None of the values below were measured. The mean nearest-neighbour distance and band gap of these 16 crystals of space group Immm that contain oxygen were calculated with r2SCAN in VASP 6.6.1. Unlike the other columns, the mean atomic mass needs no calculation, since the formula alone fixes it.

| crystal | mean atomic mass (u) | mean nearest-neighbour distance (Å) | band gap (eV) |
|---|---|---|---|
| MoPb3O8 | 70.46 | 2.03 | 0.00 |
| Sr2CuS2O | 53.15 | 2.37 | 0.00 |
| Sr3Cd2O5 | 56.77 | 2.28 | 0.24 |
| Ba2PdO3 | 71.51 | 2.26 | 0.27 |
| VSn3O8 | 44.59 | 1.99 | 0.96 |
| Ti3SiO8 | 24.97 | 1.85 | 1.99 |
| Hf2TiO6 | 55.65 | 2.12 | 2.08 |
| Ta3NbAl4O16 | 41.65 | 1.94 | 2.15 |
| TaNbO5 | 50.55 | 1.93 | 2.27 |
| RbO | 50.73 | 2.17 | 2.28 |
| SiGeSn2O8 | 38.84 | 1.86 | 2.28 |
| GaO | 42.86 | 1.95 | 2.33 |
| SiGe3O8 | 31.16 | 1.83 | 3.14 |
| HfSi2SnO8 | 40.11 | 1.84 | 3.40 |
| ZrHf2O6 | 60.47 | 2.18 | 4.06 |
| Si3SnO8 | 27.58 | 1.80 | 4.53 |

By and large, the higher the mean atomic mass, the larger the mean nearest-neighbour distance. MoPb3O8 and Sr2CuS2O go against this tendency. MoPb3O8 has the higher mean atomic mass (70.46 u against 53.15 u), yet its mean nearest-neighbour distance is smaller than that of Sr2CuS2O: 2.03 Å compared with 2.37 Å. Likewise, the mean atomic mass of TaNbO5 is higher than that of GaO, 50.55 u compared with 42.86 u, and still its mean nearest-neighbour distance is smaller: 1.93 Å for TaNbO5, 1.95 Å for GaO.